Below are the minimum direct gaps of 11 crystals that contain carbon, as calculated using HSE06@PBE in GPAW. All structures were first relaxed at the PBEsol level. Mean atomic mass is included for reference. It is set by the formula and is not a calculated quantity.

<table>
<tr><th>crystal</th><th>minimum direct gap (eV)</th><th>mean atomic mass (u)</th></tr>
<tr><td>SiCO4 (P2_1)</td><td>8.473</td><td>17.35</td></tr>
<tr><td>Si2CO6 (C2)</td><td>8.415</td><td>18.24</td></tr>
<tr><td>SiC (wurtzite)</td><td>5.071</td><td>20.05</td></tr>
<tr><td>Si5CN8 (I-4)</td><td>4.026</td><td>18.89</td></tr>
<tr><td>Si3SnC4 (P3m1)</td><td>3.590</td><td>31.38</td></tr>
<tr><td>SiSnC2 (R3m)</td><td>3.090</td><td>42.70</td></tr>
<tr><td>Si5GeC6 (Cm)</td><td>2.530</td><td>23.76</td></tr>
<tr><td>ZrSnC2 (P-4m2)</td><td>1.675</td><td>58.49</td></tr>
<tr><td>LiSe2C (P2_1/c)</td><td>1.609</td><td>44.22</td></tr>
<tr><td>Na4PdPtC4 (P-3m1)</td><td>1.386</td><td>44.15</td></tr>
<tr><td>BaP2C (R-3m)</td><td>1.257</td><td>52.82</td></tr>
</table>

Of the crystals listed, SiCO4 has the largest minimum direct gap (8.473 eV) and BaP2C the smallest (1.257 eV). A larger minimum direct gap tends to go with a lower mean atomic mass, although not in every case. This does not hold for every pair. ZrSnC2 has the larger minimum direct gap (1.675 eV against 1.386 eV for Na4PdPtC4), yet its mean atomic mass is higher: 58.49 u against 44.15 u. Averaged over the 7 crystals that contain silicon, the minimum direct gap is 5.028 eV. For the others the mean is 1.482 eV.